### Band gaps of crystals of space group P-4m2

Calculated with PBE in GPAW: band gaps for 11 crystals of space group P-4m2. Geometries come from an earlier relaxation with PBEsol. The mean atomic mass column comes from the formula, not from the calculations.

| crystal | mean atomic mass (u) | band gap (eV) |
|---|---|---|
| FeCo3Cu3Mo | 65 | 0.00 |
| TiCo8Mo3 | 67 | 0.00 |
| ZrSiSe4 | 73 | 0.00 |
| Hf2ZnCuSi4 | 75 | 0.00 |
| TiNb3Co8 | 67 | 0.00 |
| ZrHf3Se8 | 105 | 0.18 |
| InAgS2 | 72 | 0.21 |
| Ga3AsP2 | 58 | 1.39 |
| AlInP2 | 51 | 1.63 |
| MgZnO2 | 30 | 2.00 |
| NbAlO4 | 31 | 2.27 |

Band gap tends to be smaller where mean atomic mass is higher. Compare ZrHf3Se8 and FeCo3Cu3Mo. ZrHf3Se8 has a higher mean atomic mass (105 u vs 65 u), but its band gap is larger: 0.18 eV vs 0.00 eV. Band gap averages 0.00 eV over the 3 crystals that contain cobalt and 0.96 eV over the remaining ones.